**Crystals that contain phosphorus and their calculated formation energy and mean nearest-neighbour distance**

For 8 crystals that contain phosphorus, the formation energy and mean nearest-neighbour distance given in the table were obtained from SevenNet-l3i5 calculations performed with SevenNet.

```
crystal,formation energy (eV/atom),mean nearest-neighbour distance (Å)
MgGeP2 (R-3m),-0.122,2.559
In4SbAsP2 (R3m),-0.170,2.638
Al3GaIn2As3P3 (Cm),-0.418,2.440
AlGa5P6 (Cm),-0.459,2.376
Co2AsP (Pmn2_1),-0.474,2.271
GaAlP2 (Pmm2),-0.535,2.377
AlGaPN (Pmc2_1),-0.540,2.043
HfCu2P2 (P-3m1),-0.629,2.381
```

The largest mean nearest-neighbour distance in the table is found for In4SbAsP2, at 2.638 Å, and the smallest for AlGaPN, at 2.043 Å. The formation energy and the mean nearest-neighbour distance tend to increase together, so that crystals whose formation energy is higher mostly show a larger mean nearest-neighbour distance. Not all pairs follow the trend. For Co2AsP, the formation energy is higher than for HfCu2P2 (-0.474 eV/atom against -0.629 eV/atom), while the mean nearest-neighbour distance of Co2AsP (2.271 Å) is smaller than that of HfCu2P2 (2.381 Å). The present calculations say nothing about whether all of these crystals can be made, and some have so far been described only on paper.